Density of states near the Fermi level and distance to the site's neighbours of point defects in crystals that contain silicon

All entries are calculated values: the density of states near the Fermi level and distance to the site's neighbours of 8 point defects in crystals that contain silicon, computed with PBEsol using VASP 6.6.1.

| crystal | crystal structure | defect | DOS within 0.4 eV of the Fermi level (states/eV per atom) | mean distance to neighbours (Å) |
|---|---|---|---|---|
| Si2GeC | Pmm2 | O-doped, cell of 32 atoms | 0.1 | 2.34 |
| Si7C | Amm2 | P-doped, cell of 32 atoms | 0.1 | 2.40 |
| RuSi | CsCl type | Al-doped, cell of 32 atoms | 0.1 | 2.56 |
| Pd6Si2Ge | P-62m | As-doped, cell of 27 atoms | 0.2 | 2.65 |
| CoNiSi4 | R-3m | Pt-doped, cell of 24 atoms | 0.2 | 2.44 |
| Pd2SiGe | Pmn2_1 | 12.5% Sb, −3% biaxial strain in the (010) plane | 0.3 | 2.76 |
| LaRu2Si2 | I4/mmm | Ge-doped, cell of 25 atoms | 0.5 | 2.44 |
| TiSi | Cmmm | 6.25% Ge, +1.2% biaxial strain in the (100) plane | 0.6 | 2.76 |

Density of states near the Fermi level and distance to the site's neighbours are positively correlated in this set: crystals whose density of states near the Fermi level is higher mostly have a larger distance to the site's neighbours. Compared with As-doped Pd6Si2Ge, Ge-doped LaRu2Si2 combines a higher density of states near the Fermi level (0.5 states/eV per atom versus 0.2 states/eV per atom) with a smaller distance to the site's neighbours (2.44 Å versus 2.65 Å), contrary to the tendency stated above.